## Crystals of space group Fm-3m that contain iodine compared by lattice parameter a and density

Here we have 13 crystals of space group Fm-3m that contain iodine, and for each one the lattice parameter a and density were calculated with PBEsol, using GPAW.

\begin{tabular}{lrr}
\hline
crystal & a (Å) & density (g/cm³) \\
\hline
Cs2PdI6 & 11.1889 & 5.38 \\
Cs2PtI6 & 11.2926 & 5.64 \\
Cs2SnI6 & 11.5568 & 4.93 \\
Cs2TeI6 & 11.6121 & 4.90 \\
K2CuPbI6 & 11.6164 & 4.71 \\
Cs2InAgI6 & 11.7177 & 5.16 \\
Cs2LuAgI6 & 11.8020 & 5.29 \\
K6I3N & 11.9138 & 2.47 \\
K2InBiI6 & 12.3058 & 4.15 \\
Cs2KInI6 & 12.3271 & 4.19 \\
RbLi2BiI6 & 12.7435 & 3.43 \\
RbNa2BiI6 & 12.7646 & 3.52 \\
RbK2BiI6 & 12.8032 & 3.59 \\
\hline
\end{tabular}

Of all the crystals here, the density is highest for Cs2PtI6 (5.64 g/cm³) and lowest for K6I3N (2.47 g/cm³). On the whole, the larger the lattice parameter a, the lower the density, as a rule rather than without fail.

Compare Cs2LuAgI6 with Cs2TeI6. The lattice parameter a is larger for Cs2LuAgI6 (11.8020 Å against 11.6121 Å), but the density of Cs2LuAgI6 is higher (5.29 g/cm³ against 4.90 g/cm³). Another exception shows up when you put RbK2BiI6 next to K6I3N. The lattice parameter a of RbK2BiI6 is larger, 12.8032 Å to 11.9138 Å, while its density is higher, 3.59 g/cm³ to 2.47 g/cm³. If you split the table, the 7 crystals that contain caesium come to a mean density of 5.07 g/cm³, and the rest to 3.65 g/cm³.